## Formation energy and mean nearest-neighbour distance of crystals of space group R3m that contain nitrogen

Here we have 9 crystals of space group R3m that contain nitrogen, and the table gives their formation energy and mean nearest-neighbour distance as we calculate them with MACE-MPA-0 in MACE 0.3.16. The formula alone fixes the mean atomic mass, so that column needs no calculation.

| crystal | formation energy (eV/atom) | mean atomic mass (u) | mean nearest-neighbour distance (Å) |
|---|---|---|---|
| WMoN | −0.153 | 98 | 2.16 |
| Al3In2As3N2 | −0.222 | 56 | 2.26 |
| AlB3As2N2 | −0.232 | 30 | 1.85 |
| Ga8As4P3N | −0.305 | 60 | 2.29 |
| Al4Ga4As3PN4 | −0.363 | 44 | 2.07 |
| NbVCN | −0.740 | 42 | 2.12 |
| TiVCN | −1.067 | 31 | 2.08 |
| ZrHf4C4N | −1.195 | 87 | 2.30 |
| Y2Sc2InN5 | −1.380 | 45 | 2.34 |

Mean nearest-neighbour distance and mean atomic mass tend to move together here: a larger mean nearest-neighbour distance usually comes with a higher mean atomic mass. Not every pair follows it. Y2Sc2InN5 has a mean nearest-neighbour distance of 2.34 Å and WMoN one of 2.16 Å, but the mean atomic mass of Y2Sc2InN5 is 45 u, which is lower than the 98 u of WMoN. If we scan the mean nearest-neighbour distance column, Y2Sc2InN5 comes out on top and AlB3As2N2 ends up at the bottom.

Keep in mind that calculations like these cannot show whether every one of these crystals can be made. Some exist only on paper.